**Results: band gap and formation energy for crystals of space group R3**

I used GPAW with PBE to calculate the band gap and formation energy of the 6 crystals of space group R3 in this table. With PBE, calculated band gaps tend to come out smaller than measured band gaps.

```
crystal    band gap (eV)  formation energy (eV/atom)
MnFeSb2O6            0.0                     −1.2727
Mg2TiSiO6            3.4                     −2.7662
TaSi5C6              0.0                     −0.0209
ZnCdSi2O6            2.8                     −1.9901
HfCd2SnO6            1.5                     −1.8992
AlGa6Sb7             0.0                     −0.1739
```

Among the entries, 3 crystals contain silicon. Their mean band gap is 2.1 eV, while the others average 0.5 eV. As a rule in this table, a higher formation energy goes together with a smaller band gap.